## Calculated lattice parameter a and density of crystals of space group P4mm that contain tellurium

We report the calculated lattice parameter a and density of 13 crystals of space group P4mm that contain tellurium. All values come from r2SCAN runs in VASP 6.6.1.

| crystal | a (Å) | density (g/cm³) |
|---|---|---|
| AlAuTeSe | 3.9570 | 7.993 |
| LaLuCu2Te2O2 | 4.0448 | 7.847 |
| HgSn2Pb2Te5 | 4.4483 | 7.793 |
| SrHfSb2Te2 | 4.2505 | 7.397 |
| K2Cu2TeSe | 4.4466 | 4.559 |
| ZnSn2Pb2Te5 | 4.4013 | 7.283 |
| Na2Cu2TeSe | 4.2160 | 5.093 |
| GaTlTeSe | 3.4928 | 7.196 |
| Rb2Cu2TeSe | 4.5368 | 5.142 |
| MgSn2Pb2Te5 | 4.4406 | 6.903 |
| Li2Cu2TeSe | 4.0226 | 5.508 |
| GeSnTeSe | 4.2428 | 5.878 |
| NaGaTeSe | 3.4563 | 5.046 |

The density varies without a discernible dependence on the lattice parameter a. For the 8 crystals that contain selenium, the density averages 5.802 g/cm³, compared with 7.445 g/cm³ for the rest.